Calculated elastic constant C13, elastic constant C44 and volume per atom for crystals of space group P4/mmm

This memo reports elastic constant C13, elastic constant C44 and volume per atom for 7 crystals of space group P4/mmm. All values come from r2SCAN calculations in the unnamed code.

| crystal | C13 (GPa) | C44 (GPa) | volume per atom (Å³) |
|---|---|---|---|
| Hf2AlCu | 108 | 73 | 17.5 |
| Al2RhMo | 137 | 115 | 14.2 |
| ScAlN2 | 141 | 218 | 10.0 |
| NiIr3 | 244 | 239 | 13.3 |
| HfTiN2 | 124 | 148 | 10.7 |
| In4CuPd | 57 | 33 | 21.3 |
| Cs2TaNbO6 | 100 | 123 | 13.9 |

In4CuPd tops the table in volume per atom with 21.3 Å³. ScAlN2 sits at the bottom with 10.0 Å³. In general, where the volume per atom is larger, the elastic constant C44 is lower. NiIr3 and ScAlN2 go the other way. NiIr3 has the larger volume per atom, 13.3 Å³ against 10.0 Å³, and still its elastic constant C44 is higher, 239 GPa against 218 GPa.